# Crystals that contain tantalum: calculated maximum atomic spin moment and band gap on the k-point mesh

For 17 crystals that contain tantalum, the table gives the maximum atomic spin moment and band gap on the k-point mesh as we calculate them with r2SCAN, using VASP. All structures have already been relaxed with PBE+U, and we use them as they are. Zero stands for any gap under 0.1 eV.

```
crystal      structure  max. spin moment of an atom (μB)  gap on the k-point mesh (eV)
Ta2Fe2O7      I4_1/amd                              3.68                          0.97
CsTa3Mn2O10     P4/mmm                              4.62                          2.09
K2Ta4Fe2O13       C2/m                              3.64                          0.78
Ta2NiPb3O9          Cm                              1.70                          2.06
Na2TaMn3O8      P6_3mc                              3.81                          0.00
Ca3Ta2FeO9          C2                              3.63                          0.94
Sr4TaMnO8         Cmmm                              3.72                          0.74
Ca3TaNiO7         I4mm                              1.05                          0.00
ZrTa2NiO8           P2                              1.71                          2.69
Ta2Cd2NiO8        C2/c                              1.71                          2.65
TaMnAgO4        P4_322                              4.55                          1.75
Ta2Mn2Fe2O9      P-3c1                              4.48                          0.91
TaFeF6        P4_2/mcm                              3.62                          0.36
Ta2Mn2FeO8        C2/c                              4.49                          0.79
Ba4TaMnO8         Cmmm                              3.75                          0.98
Ta3NbV4O20          Pm                              0.00                          2.29
Ta2Ni4O9         P-3c1                              1.67                          2.51
```

We find nearly the same band gap on the k-point mesh for CsTa3Mn2O10 and Ta2NiPb3O9, 2.09 eV and 2.06 eV, while their values of maximum atomic spin moment, 4.62 μB and 1.70 μB, differ clearly. The maximum atomic spin moment does not follow the band gap on the k-point mesh in any clear way in this set. The 5 crystals that contain nickel have a mean band gap on the k-point mesh of 1.98 eV, the others one of 1.05 eV.